Crystals of space group Cmm2 that contain tin: formation energy, mean nearest-neighbour distance, lattice parameter b and bulk modulus

This table lists the formation energy, mean nearest-neighbour distance, lattice parameter b and bulk modulus of 7 crystals of space group Cmm2 that contain tin. We calculate all values with PET-OMat-S in UPET.

```
crystal      formation energy (eV/atom)  mean nearest-neighbour distance (Å)   b (Å)  bulk modulus (GPa)
ZrFe3Mo3Sn6                     -0.0183                               2.7757  9.5966               119.7
Si5GeSn2                         0.1158                               2.4614  8.1979                65.5
Si5Sn3                           0.1590                               2.4937  8.3669                60.2
Si5Sn2Pb                         0.2382                               2.5043  8.4498                56.6
Si5Sn2C                          0.3303                               2.2170  7.7976                81.1
Si3Ge2SnC2                       0.3805                               2.0995  7.8158                92.8
SiGe2Sn3C2                       0.5340                               2.1849  8.0265                71.5
```

The mean nearest-neighbour distance and the formation energy tend to move in opposite directions: a larger mean nearest-neighbour distance usually comes with a lower formation energy. The tendency does not hold for Si5Sn2Pb and Si5GeSn2. Although Si5Sn2Pb has a larger mean nearest-neighbour distance (2.5043 Å, against 2.4614 Å for Si5GeSn2), its formation energy of 0.2382 eV/atom is higher than the 0.1158 eV/atom of Si5GeSn2. SiGe2Sn3C2 has the highest formation energy in the table, at 0.5340 eV/atom, and ZrFe3Mo3Sn6 has the lowest, at -0.0183 eV/atom.